The table lists the entropy at 298 K, shear modulus and bulk modulus of 6 crystals of space group P4/mmm, calculated with LDA in Quantum ESPRESSO 7.5.

| crystal | entropy at 298 K (J/(K·mol of atoms)) | shear modulus (GPa) | bulk modulus (GPa) |
|---|---|---|---|
| SrCaO2 | 24.26 | 72.7 | 114.6 |
| MgCdO2 | 23.91 | 74.3 | 164.8 |
| SrCaS2 | 30.60 | 40.3 | 62.5 |
| Ba2TeSe | 47.65 | 21.4 | 39.1 |
| Ca2SeS | 30.60 | 41.3 | 62.1 |
| NaAgCl2 | 39.62 | 14.9 | 50.6 |

The entropy at 298 K generally runs against the bulk modulus: a higher bulk modulus mostly comes with a lower entropy at 298 K. The mean entropy at 298 K is 28.49 J/(K·mol of atoms) among the 3 crystals that contain calcium and 37.06 J/(K·mol of atoms) among the others. Of all entries, Ba2TeSe has the highest entropy at 298 K, 47.65 J/(K·mol of atoms), and MgCdO2 the lowest, 23.91 J/(K·mol of atoms).